# Results for crystals of three elements: minimum direct gaps

For 19 crystals of three elements, the table gives the minimum direct gaps as calculated with rSCAN. The calculations were run in GPAW. Before these calculations, the structures had been relaxed with a different method, r2SCAN+D3(BJ). The mean atomic mass in the table is not a result of the calculations. It follows directly from the chemical formula.

```
crystal  structure  minimum direct gap (eV)  mean atomic mass (u)
ScB5N6       P-62m                     2.81                  15.3
GaB5N6       P-62m                     4.39                  17.3
InB5N6       P-62m                     3.66                  21.1
HfTiS4       P-3m1                     0.68                  59.1
ScAlSe3       P3m1                     1.80                  61.8
Ga2SeS         R3m                     1.74                  62.6
Al2TeSe      P-6m2                     1.62                  65.1
GaIn3S4         Cm                     1.24                  67.8
MoSeS           Cm                     1.51                  69.0
Mo2Se3S       P3m1                     1.17                  76.8
MoTeS          R3m                     1.48                  85.2
Ga2TeSe     P6_3mc                     0.88                  86.5
Ga2TeSe      P-6m2                     0.47                  86.5
BiClO       P4/nmm                     3.43                  86.8
ZrHfSe4       P2/c                     0.87                  97.6
PtSeS         P3m1                     0.73                 102.0
In2TeSe     P6_3mc                     0.54                 109.1
In2TeSe         Cm                     0.67                 109.1
In2TeSe      P-6m2                     0.36                 109.1
```

Across most of the table, the crystals with a larger minimum direct gap are the ones with a lower mean atomic mass. HfTiS4 and BiClO are one counterexample. The minimum direct gap of BiClO (3.43 eV) is larger than that of HfTiS4 (0.68 eV), but the mean atomic mass of BiClO (86.8 u) is higher than that of HfTiS4 (59.1 u). A similar minimum direct gap does not mean a similar mean atomic mass here. The minimum direct gap is 0.68 eV for HfTiS4 and 0.67 eV for In2TeSe (Cm), while the mean atomic mass is 59.1 u and 109.1 u.